This table contains calculated values of the maximum atomic spin moment, density of states near the Fermi level and work function for 6 films that contain tellurium. The calculations were made with LDA in VASP. Prior to these calculations, the structures had been relaxed with PBEsol.

| crystal | crystal structure | film | max. spin moment of an atom (μB) | DOS within 0.2 eV of the Fermi level (states/eV per atom) | work function (eV) |
|---|---|---|---|---|---|
| ZnCrTe2(11-20) | R-3m | 3.9 Å | 3.63 | 0.42 | 4.7 |
| Cr2SbTe(11-20) | P-6m2 | 8.0 Å | 3.17 | 0.63 | 4.7 |
| CrPtTe2(11-20) | P-3m1 | 6.2 Å | 3.05 | 0.69 | 4.8 |
| MnFeTe2(10-10) | P-3m1 | 14.1 Å | 3.40 | 0.81 | 4.8 |
| Fe2TeSe(100) | Pmmn | 5.8 Å | 1.43 | 1.16 | 4.9 |
| MnPdTe2(10-10) | P-3m1 | 14.3 Å | 3.58 | 0.61 | 5.0 |

The maximum atomic spin moment ranges from 1.43 μB for Fe2TeSe(100) to 3.63 μB for ZnCrTe2(11-20). Crystals with a higher density of states near the Fermi level tend to have a smaller maximum atomic spin moment. MnFeTe2(10-10) does not follow this tendency. Compared with Cr2SbTe(11-20), it has the higher density of states near the Fermi level (0.81 states/eV per atom against 0.63 states/eV per atom), but the larger maximum atomic spin moment (3.40 μB against 3.17 μB).